The calculations used RPBE as implemented in Quantum ESPRESSO 7.5. They were carried out for 14 crystals that contain nitrogen. The table gives the resulting density, minimum direct gap and mean nearest-neighbour distance. The mean atomic mass depends only on the formula. It is not an output of the calculations.

```
crystal,structure,density (g/cm³),minimum direct gap (eV),mean nearest-neighbour distance (Å),mean atomic mass (u)
GaInN2,P-4m2,6.27,0.205,2.0533,53.1
ScInN2,P4/mmm,6.23,0.652,2.3119,46.9
InAlN2,R-3m,6.50,2.051,2.1675,42.5
GaN,wurtzite,5.79,1.705,1.9809,41.9
Al2GaInN4,P-42m,4.96,1.748,1.9698,36.8
YAlN2,P3m1,4.06,2.330,2.0019,36.0
ScGaN2,P3m1,4.40,2.204,2.0203,35.7
GaAlN2,P3m1,4.55,2.675,1.9312,31.2
GaAlN2,P-4m2,4.56,2.652,1.9297,31.2
ScAlN2,P3m1,3.25,3.242,1.9620,25.0
ScAlN2,P-4m2,3.27,3.015,1.9877,25.0
AlN,wurtzite,3.16,4.005,1.9106,20.5
AlBN2,P-4m2,3.32,3.150,1.7057,16.5
BN,wurtzite,3.43,8.273,1.5705,12.4
```

- The density ranges from 3.16 g/cm³ for AlN to 6.50 g/cm³ for InAlN2.
- Crystals with a higher density mostly have a higher mean atomic mass as well.
- BN does not fit this pattern when set beside ScAlN2 (P3m1). Its density is higher, 3.43 g/cm³ against 3.25 g/cm³. Its mean atomic mass is lower, 12.4 u against 25.0 u.
- ScAlN2 (P3m1) has the heavier atoms of the two. It is nevertheless the less dense one. Its atoms take up more room: 12.765 Å³ against 6.008 Å³ for BN. Density is mean atomic mass over volume per atom. The larger volume therefore explains the difference.
- The series BN 3.43 g/cm³, AlN 3.16 g/cm³, GaN 5.79 g/cm³ follows one group of the periodic table downward. The density shows no steady trend along it.
- Split the table into the 4 crystals that contain indium and the others. The mean density is 5.99 g/cm³ in the first group. It is 3.98 g/cm³ in the second.